For each of 12 crystals of three elements, the table gives the bulk modulus, elastic constant C44 and minimum optical phonon frequency as calculated with EAM in LAMMPS.

```
crystal    structure  bulk modulus (GPa)  C44 (GPa)  min. optical phonon at Γ (cm⁻¹)
TaCo2W2       I4/mmm               202.5         97                            103.0
Co2Cu2Ag         R3m               132.2         34                             48.8
Co3PdPt3          R3               245.8         58                             93.4
TiFe2Mo       P4/mmm               166.1         97                            166.0
Al2Cu4Pt         R3m                97.6         31                             37.5
FeAuPd6       P4/mmm               188.9         71                             86.8
Co2Cu4Pt         R3m               147.1         42                             39.2
Fe3Pd4Pt      P4/mmm               186.2         91                             84.0
Co5CuPt2        P3m1               187.4         52                             35.1
Ni2Pd2Pt3        R3m               211.4         54                             39.8
Cu2AgPt       I4/mmm               142.2         78                            109.2
Fe2PdPt         P3m1               167.6         45                             64.7
```

Crystals with a higher elastic constant C44 mostly have a higher minimum optical phonon frequency as well. An exception to this is Co5CuPt2. Its elastic constant C44 (52 GPa) is higher than that of Co2Cu2Ag (34 GPa), yet its minimum optical phonon frequency (35.1 cm⁻¹) is lower than the 48.8 cm⁻¹ of Co2Cu2Ag. At the top of the minimum optical phonon frequency range is TiFe2Mo with 166.0 cm⁻¹, and at the bottom is Co5CuPt2 with 35.1 cm⁻¹. I split the table into the 8 crystals that contain platinum and the others. The mean minimum optical phonon frequency is 62.9 cm⁻¹ in the first group and 101.2 cm⁻¹ in the second.